**Computed minimum direct gaps for a set of crystals of space group P-3m1**

We calculated the minimum direct gaps of 14 crystals of space group P-3m1 with HSE06 in VASP. The results are collected in the table below. The crystal structures were relaxed beforehand with a different method, r2SCAN. Only the mean atomic mass does not come from the calculations. It is computed from the formula.

\begin{tabular}{lrr}
\hline
crystal & mean atomic mass (u) & minimum direct gap (eV) \\
\hline
Pb3TeSe2 & 151.19 & 0.985 \\
SrAg2Te2 & 111.71 & 1.722 \\
Cs2PtC2 & 96.98 & 1.988 \\
SrZn2As2 & 73.64 & 1.179 \\
MgZn2Se3 & 65.33 & 1.356 \\
Mg3Sb2 & 63.29 & 1.796 \\
ScBiO3 & 60.39 & 2.998 \\
BaSr2Zr3O9 & 48.68 & 5.039 \\
Si2Ge & 42.93 & 1.753 \\
BaMg2N2 & 42.79 & 2.300 \\
MgZn2S3 & 41.87 & 2.277 \\
BaHfN2O8 & 39.32 & 5.065 \\
Mg2CdN2 & 37.81 & 1.886 \\
MgZn2O3 & 33.84 & 3.701 \\
\hline
\end{tabular}

As a rule of thumb for this table, the larger the minimum direct gap, the lower the mean atomic mass. Not every pair of crystals follows it. BaSr2Zr3O9 and Mg2CdN2 do not follow this tendency. BaSr2Zr3O9 has the larger minimum direct gap (5.039 eV against 1.886 eV), but its mean atomic mass is higher (48.68 u against 37.81 u). The tendency also fails for Cs2PtC2 and Si2Ge. Cs2PtC2 has the larger minimum direct gap of the two (1.988 eV and 1.753 eV), yet the mean atomic mass of Cs2PtC2, 96.98 u, is higher than the 42.93 u of Si2Ge. Among these crystals, the minimum direct gap ranges from 0.985 eV for Pb3TeSe2 to 5.065 eV for BaHfN2O8.